What this table holds is the distance to the site's neighbours and change in volume per atom of 15 point defects in crystals that contain oxygen. None of it is measured: every value comes from SevenNet-0 calculations run in SevenNet.

| crystal | crystal structure | defect | mean distance to neighbours (Å) | change in volume (%) |
|---|---|---|---|---|
| Si2N2O | Cmc2_1 | 6.25% Ru | 1.9119 | 1.90 |
| SrMoO4 | I4_1/a | V-doped, cell of 24 atoms | 1.7521 | -0.69 |
| SiGeO4 | Cmmm | Ti-doped, cell of 24 atoms | 1.9466 | 1.36 |
| LaYAl2O6 | Imm2 | Hg-doped, cell of 40 atoms | 2.2229 | 5.23 |
| Sc2ZnO4 | R3m | Ti-doped, cell of 28 atoms | 2.0722 | -1.52 |
| SrLaAlO4 | I4mm | N-doped, cell of 35 atoms | 2.0734 | 0.66 |
| NbVIr2O8 | Pmmm | F-doped, cell of 24 atoms | 2.1799 | 0.76 |
| In2Ge2O7 | C2/m | Bi-doped, cell of 33 atoms | 2.1126 | 2.93 |
| CoPtO2 | R-3m | Cl-doped, cell of 28 atoms | 2.2317 | 2.10 |
| CaCu2O3 | Pmmn | Ga-doped, cell of 48 atoms | 1.9593 | -0.02 |
| Ag2O | Pn-3m | 25% F | 2.4047 | -7.92 |
| BaZr2PbO6 | Pmm2 | 8.33% F | 2.2287 | 0.70 |
| In2O3 | R-3c | As-doped, cell of 30 atoms | 2.1700 | -0.32 |
| AlGaCu2O4 | P-3m1 | Zn-doped, cell of 32 atoms | 1.8817 | 0.40 |
| SrTiO3 | cubic perovskite | 16.7% N | 2.0057 | 2.03 |

Hg-doped LaYAl2O6 comes out with the largest change in volume per atom in the table, 5.23 %, while Ag2O with 25% F has the smallest, -7.92 %. Sorting by distance to the site's neighbours leaves the changes in volume per atom scattered, so for this set there is no clear link between them.